# Calculated volume per atom and density of crystals of space group Cmmm

For 10 crystals of space group Cmmm we collect here the volume per atom and density, obtained from calculations with PET-OMat-S in UPET. The mean atomic mass column needs no calculation, since it is fixed by the formula of each crystal.

```
crystal,mean atomic mass (u),volume per atom (Å³),density (g/cm³)
Mg5ZnO6,23.57,9.7,4.02
KAl2TlF8,37.45,14.2,4.38
VGaO4,30.78,10.3,4.95
YScInN3,48.45,13.2,6.09
GeSnO4,42.56,11.2,6.33
TiMnGa2,60.56,14.9,6.76
Fe3Pd,68.49,12.8,8.85
VW3,150.62,15.5,16.12
TaW3,183.12,16.6,18.32
TaW5,183.36,16.5,18.50
```

In this set, no crystal exceeds TaW3 in volume per atom (16.6 Å³), and none falls below Mg5ZnO6 (9.7 Å³). As a rule, crystals with a larger volume per atom also tend to have a higher mean atomic mass, though the tendency is not strict. One exception is KAl2TlF8: its volume per atom of 14.2 Å³ is larger than that of Fe3Pd (12.8 Å³), but its mean atomic mass, 37.45 u, is lower than the 68.49 u of Fe3Pd. For the 3 crystals that contain oxygen, the volume per atom averages 10.4 Å³. The other crystals in the table average 14.8 Å³.